Crystals that contain tellurium: minimum direct gaps

The 9 crystals that contain tellurium in the table are listed with their minimum direct gaps. These were obtained from calculations with HSE06 in VASP. The geometries come from an earlier relaxation with PBEsol. Unlike the other columns, the mean atomic mass is fixed by the chemical formula.

```
crystal              mean atomic mass (u)  minimum direct gap (eV)
Zn4TeS3 (P3m1)                      60.66                     1.30
Zn2TeS (P-4m2)                      72.60                     1.96
Zn2Cd2Te2SeS (P3m1)                 90.23                     1.65
Cd4Te2SeS (Pm)                     101.98                     1.03
MgZnHgTe3 (P3m1)                   112.18                     1.18
Zn2Pb2TeSe3 (Pm)                   113.71                     1.67
RbHfAgTe3 (P2_1/m)                 125.77                     0.80
BiSbTe3 (C2)                       142.71                     0.74
Pb3TeSeS (I4mm)                    143.37                     0.66
```

The minimum direct gap ranges from 0.66 eV for Pb3TeSeS to 1.96 eV for Zn2TeS. The minimum direct gap tends to fall as the mean atomic mass rises. An exception: Zn2Pb2TeSe3, with a higher mean atomic mass than Zn4TeS3 (113.71 u against 60.66 u), has a minimum direct gap of 1.67 eV, which is larger than the 1.30 eV of Zn4TeS3. Averaged over the 5 crystals that contain zinc, the minimum direct gap is 1.55 eV. Averaged over the others, it is 0.81 eV.